## Calculated density of states near the Fermi level and mean nearest-neighbour distance of crystals that contain phosphorus

For 6 crystals that contain phosphorus, this entry gives density of states near the Fermi level and mean nearest-neighbour distance as obtained from PBEsol calculations in Quantum ESPRESSO 7.5. Mean atomic masses in the table come directly from the formulas, not from the calculations.

| crystal | structure | DOS within 0.2 eV of the Fermi level (states/eV per atom) | mean nearest-neighbour distance (Å) | mean atomic mass (u) |
|---|---|---|---|---|
| Sc2PCl3 | P4/mmm | 0.314 | 2.505 | 38 |
| NbP | rock salt | 0.707 | 2.509 | 62 |
| LaPd2P2 | I4/mmm | 0.299 | 2.525 | 83 |
| ZrMoP2 | Imm2 | 0.283 | 2.490 | 62 |
| BiP | WC type | 0.477 | 2.910 | 120 |
| HfPtSiP | P4/nmm | 0.428 | 2.609 | 108 |

Between ZrMoP2, at 2.490 Å, and BiP, at 2.910 Å, lie all other mean nearest-neighbour distances of the table. In most cases, a crystal whose mean nearest-neighbour distance is larger also has a higher mean atomic mass. Sc2PCl3 runs against this tendency: its mean nearest-neighbour distance of 2.505 Å is larger than that of ZrMoP2 (2.490 Å), yet its mean atomic mass, 38 u, is lower than the 62 u of ZrMoP2.